**Crystals that contain selenium, computed isotopically pure lattice thermal conductivity at 300 K and volume per atom**

For 10 crystals that contain selenium, isotopically pure lattice thermal conductivity at 300 K and volume per atom were computed. The method was PET-MAD-S 1.6+D3(BJ), and the program was UPET. The table shows the results. The mean atomic mass comes from the formula, not from the calculations.

```
crystal         structure  lattice thermal conductivity at 300 K, single isotopes (W/(m K))  volume per atom (Å³)  mean atomic mass (u)
Cd3Te2Se            I-4m2                                                               3.7                 32.43                 111.9
MgCd4Te3Se2           R3m                                                               3.2                 31.66                 101.5
Zn2CdHgSe4            R3m                                                               1.1                 25.45                  95.0
SnSe2           CdI2 type                                                               5.5                 26.09                  92.2
MoSeS              P6_3mc                                                              40.6                 19.14                  69.0
MgSe             P4_2/mnm                                                               8.8                 27.03                  51.6
MgZnSeS              P3m1                                                              14.5                 22.40                  50.2
BSe                 P-3m1                                                             140.2                 15.69                  44.9
Na2Se        antifluorite                                                               6.0                 25.13                  41.7
Be8Se5S3            I-4m2                                                              79.6                 15.86                  35.2
```

BSe has the highest isotopically pure lattice thermal conductivity at 300 K in the table, 140.2 W/(m K). The lowest isotopically pure lattice thermal conductivity at 300 K belongs to Zn2CdHgSe4, with 1.1 W/(m K). Sorted by volume per atom, the crystals show a mostly falling isotopically pure lattice thermal conductivity at 300 K. A crystal with a larger volume per atom usually has a lower isotopically pure lattice thermal conductivity at 300 K. Cd3Te2Se does not follow this. Its volume per atom is larger than that of Zn2CdHgSe4, 32.43 Å³ against 25.45 Å³. Yet its isotopically pure lattice thermal conductivity at 300 K is higher: 3.7 W/(m K) against 1.1 W/(m K). Some of these crystals exist only on paper. Calculations of this kind cannot tell which ones can be made.